This table gathers minimum optical phonon frequency and transverse speed of sound for 15 crystals of space group Pmmm. All of them came from PET-OMat-S calculations run in UPET.

```
crystal      min. optical phonon at Γ (cm⁻¹)  transverse speed of sound (km/s)
Ta4Si3Ge                              -97.78                              2.60
TiTa2NbO8                              51.88                              3.76
ErTiC4                                 83.66                              3.78
Mn2Al4GaNi                             85.63                              3.13
TaCoAgRu                               90.33                              2.86
MnFe3Co2Pt2                            93.15                              2.48
Nb2GaRh                                94.53                              2.73
FeCoPt2                                96.03                              2.86
Ti2GaRh                               110.46                              2.24
YSc2InN4                              111.86                              4.34
Mn2AlAu                               119.83                              2.44
Mn2Ni5Pt                              120.84                              2.97
Mn2Ni5Pd                              130.48                              3.07
Mn2CoNi5                              154.46                              3.20
MnFeCo2                               166.22                              3.50
```

Across these crystals, the minimum optical phonon frequency and the transverse speed of sound appeared to vary independently. The minimum optical phonon frequency hardly separated Ti2GaRh from YSc2InN4 (110.46 cm⁻¹ against 111.86 cm⁻¹). The transverse speed of sound did, at 2.24 km/s against 4.34 km/s. No crystal in the table exceeded the transverse speed of sound of YSc2InN4, which came to 4.34 km/s, and none fell below the 2.24 km/s of Ti2GaRh. In the table of phonon frequencies, a negative value stood for an imaginary frequency, which meant that the structure was not stable in this form.